# Calculated minimum direct gap, density and mean nearest-neighbour distance for crystals that contain silicon

The table lists 14 crystals that contain silicon together with their minimum direct gap, density and mean nearest-neighbour distance, as calculated with LDA in CP2K. Unlike the other columns, the mean atomic mass comes straight from the formula rather than from the calculations.

```
crystal        structure  mean atomic mass (u)  minimum direct gap (eV)  density (g/cm³)  mean nearest-neighbour distance (Å)
Si7Ge3              Imm2                  41.4                      0.4              3.4                                 2.35
SiGe5N8               Pm                  35.9                      3.1              5.1                                 1.79
SiGeSn                Cm                  73.1                      0.5              5.0                                 2.43
Si3Ge5                Cm                  55.9                      0.3              4.4                                 2.37
ZrSi3O8             Fmm2                  25.3                      5.0              2.1                                 1.63
SiGe              P2_1/m                  50.4                      0.6              4.1                                 2.35
ZrSi5Ge2C4            R3                  35.4                      0.9              4.3                                 1.98
Ti2Si3C5            P3m1                  24.0                      1.1              3.6                                 1.90
Si3Ge               C2/m                  39.2                      0.8              3.2                                 2.34
VCoSi       half-Heusler                  46.0                      1.0              6.1                                 2.30
SiO2                  C2                  20.0                      7.3              2.0                                 1.61
Si3Ge              P-4m2                  39.2                      0.6              3.2                                 2.35
Si6GeSn              R3m                  45.0                      0.3              3.5                                 2.38
Ge2SiN4            I-42d                  32.8                      3.1              5.2                                 1.76
```

The mean minimum direct gap is 1.1 eV among the 10 crystals that contain germanium and 3.6 eV among those that don't. On the whole, the mean nearest-neighbour distance goes down as the minimum direct gap goes up, although some crystals may not fit the trend. Compare SiGeSn with Si3Ge5. The minimum direct gap is larger for SiGeSn (0.5 eV against 0.3 eV), but the mean nearest-neighbour distance of SiGeSn is larger (2.43 Å against 2.37 Å).